Films with (100) faces and their mean nearest-neighbour distance and ionisation energy

This table collects calculated mean nearest-neighbour distance and ionisation energy for 9 films with (100) faces, obtained with PBE as implemented in the unnamed code.

<table>
<tr><th>crystal</th><th>crystal structure</th><th>film</th><th>mean nearest-neighbour distance (Å)</th><th>ionisation energy (eV)</th></tr>
<tr><td>Sr2TiSnO6(100)</td><td>I4/m</td><td>11.3 Å</td><td>2.0577</td><td>6.187</td></tr>
<tr><td>KAlF4(100)</td><td>I-4m2</td><td>18.3 Å</td><td>1.8782</td><td>8.881</td></tr>
<tr><td>ZrO2(100)</td><td>P4_2/nmc</td><td>21.7 Å</td><td>2.0551</td><td>5.891</td></tr>
<tr><td>La4S3N2(100)</td><td>Pnnm</td><td>6.8 Å</td><td>2.5171</td><td>4.751</td></tr>
<tr><td>Ta2O5(100)</td><td>Cmmm</td><td>5.8 Å</td><td>1.9248</td><td>6.075</td></tr>
<tr><td>Ag2S(100)</td><td>Cmcm</td><td>9.2 Å</td><td>2.4220</td><td>5.781</td></tr>
<tr><td>AlGa4P5(100)</td><td>Imm2</td><td>7.8 Å</td><td>2.3548</td><td>5.464</td></tr>
<tr><td>Au4N3F3(100)</td><td>C2</td><td>17.9 Å</td><td>2.0140</td><td>5.963</td></tr>
<tr><td>Ga3As2P(100)</td><td>I-4m2</td><td>4.0 Å</td><td>2.3720</td><td>5.231</td></tr>
</table>

In general, a larger mean nearest-neighbour distance goes with a lower ionisation energy in this table, though not in every case. One case against the tendency: Sr2TiSnO6(100), with a larger mean nearest-neighbour distance than Au4N3F3(100) (2.0577 Å against 2.0140 Å), has an ionisation energy of 6.187 eV, which is higher than the 5.963 eV of Au4N3F3(100). Among these crystals, the largest mean nearest-neighbour distance belongs to La4S3N2(100), at 2.5171 Å, and the smallest to KAlF4(100), at 1.8782 Å.